**Point defects in crystals that contain oxygen: gap between filled and empty levels and maximum atomic spin moment**

Calculations with optB86b-vdW in VASP supply the gap between filled and empty levels and maximum atomic spin moment of the 13 point defects in crystals that contain oxygen shown below. Before these calculations, the structures were relaxed with a different method, PBE.

| crystal | crystal structure | defect | gap between filled and empty levels (eV) | max. spin moment of an atom (μB) |
|---|---|---|---|---|
| YTaO4 | P2/c | Ta vacancy, cell of 23 atoms | 0.04 | 0.899 |
| ZrO2 | Ccce | Nb-doped, +1.5% biaxial strain in the (110) plane, cell of 24 atoms | 0.00 | 0.801 |
| SiGeO4 | Cc | Ge vacancy (site 1 of 2), cell of 23 atoms | 0.49 | 0.778 |
| BaPbS2O8 | Pmc2_1 | S vacancy (site 2 of 2), cell of 23 atoms | 0.37 | 0.778 |
| AlGa3O6 | Cm | Ga vacancy (site 2 of 3), cell of 39 atoms | 0.06 | 0.616 |
| ZrHf3O8 | Pmm2 | Hf vacancy (site 1 of 2), cell of 23 atoms | 0.00 | 0.584 |
| ScNbO4 | Pmc2_1 | Sc vacancy, cell of 23 atoms | 0.00 | 0.454 |
| HfO2 | P2_1/c | P-doped, cell of 24 atoms | 0.62 | 0.308 |
| TaInSi2O8 | I-4m2 | Pb-doped, cell of 48 atoms | 0.00 | 0.306 |
| Mg2TiGeO6 | R3 | Mg vacancy (site 2 of 2), cell of 39 atoms | 0.10 | 0.297 |
| ScAl3O6 | R3 | Al vacancy (site 2 of 3), cell of 39 atoms | 0.00 | 0.293 |
| LaYAl2O6 | R32 | La vacancy, cell of 39 atoms | 0.00 | 0.284 |
| ScB3O6 | C2 | Pb-doped, cell of 40 atoms | 0.16 | 0.252 |

The gap between filled and empty levels and the maximum atomic spin moment do not appear to be related in any systematic way here.